The Fermi velocity and maximum atomic spin moment given below were computed for 8 crystals that contain vanadium at the PBEsol level, with VASP 6.6.1 used for all runs.

```
crystal	mean Fermi velocity (×10⁵ m/s)	max. spin moment of an atom (μB)
VCrSe2 (P-3m1)	2.3	3.0
VCo2 (CdI2 type)	2.7	0.8
KVTe2 (R3m)	1.2	2.0
VCrAs2 (P-3m1)	2.5	2.4
VCo (CsCl type)	2.6	1.2
VO (rock salt)	4.5	1.8
VTe2 (CdI2 type)	3.2	0.6
VCrSb2 (P-3m1)	2.5	2.7
```

Where a crystal has a larger maximum atomic spin moment than another, its Fermi velocity is in most cases lower. Exceptions exist, such as VO compared with VCo2. The maximum atomic spin moment of VO (1.8 μB) is larger than that of VCo2 (0.8 μB), but its Fermi velocity (4.5 ×10⁵ m/s) is higher than 2.7 ×10⁵ m/s. Averaged over the 3 crystals that contain chromium, the maximum atomic spin moment comes to 2.7 μB, while the other crystals give a mean of 1.3 μB. The largest maximum atomic spin moment in the table is found for VCrSe2 (3.0 μB), and the smallest maximum atomic spin moment for VTe2 (0.6 μB).